The following table summarises calculated band gap and volume per atom for 11 crystals that contain zinc, obtained with PBE in Quantum ESPRESSO.

| crystal | structure | band gap (eV) | volume per atom (Å³) |
|---|---|---|---|
| ZnCdC2O6 | R-3 | 3.07 | 10.864 |
| ZnGeN2 | P-6m2 | 0.00 | 11.507 |
| HfZn4SiO8 | I-4 | 2.40 | 12.909 |
| Zn3Cu7Au2 | P321 | 0.00 | 13.558 |
| SrZnO2 | P4/mmm | 0.00 | 14.266 |
| Zn11Cd | Pmm2 | 0.00 | 15.497 |
| Ti2ZnCdSe2C2 | Pmm2 | 0.00 | 18.867 |
| ZnCdGe2P4 | I-4 | 0.85 | 21.755 |
| ZnIn2S4 | spinel | 1.14 | 22.034 |
| Zn3HgSe4 | P-43m | 0.48 | 25.184 |
| Ba3ZnP2Te | P4/mmm | 0.31 | 36.663 |

Neither a rising nor a falling tendency of the volume per atom with the band gap can be made out in these data. The two ends of the range in volume per atom are marked by Ba3ZnP2Te, with 36.663 Å³, and by ZnCdC2O6, with 10.864 Å³. Band gaps calculated with PBE are usually smaller than the measured ones.